**Band gap and effective hole mass of crystals that contain aluminium**

We ran PW91 in GPAW on 6 crystals that contain aluminium. What came out is the band gap and effective hole mass you see in the table. We didn't relax the structures in this step. They'd been relaxed with r2SCAN before. PW91 band gaps are usually smaller than measured. So read these numbers with that in mind.

| crystal | structure | band gap (eV) | hole mass (mₑ) |
|---|---|---|---|
| ScAlN2 | Cm | 2.653 | 1.211 |
| AlGa2InP4 | Amm2 | 1.355 | 0.243 |
| AlGaInBP4 | Pm | 0.748 | 0.259 |
| Al4SbAs3 | P3m1 | 0.602 | 0.264 |
| Al2GaSb2As | Imm2 | 0.541 | 0.121 |
| AlInB2P4 | Amm2 | 0.528 | 0.291 |

In this set of crystals, the band gap and the effective hole mass don't show a clear connection. Which crystal has the largest band gap? That's ScAlN2, at 2.653 eV. The smallest belongs to AlInB2P4, at 0.528 eV.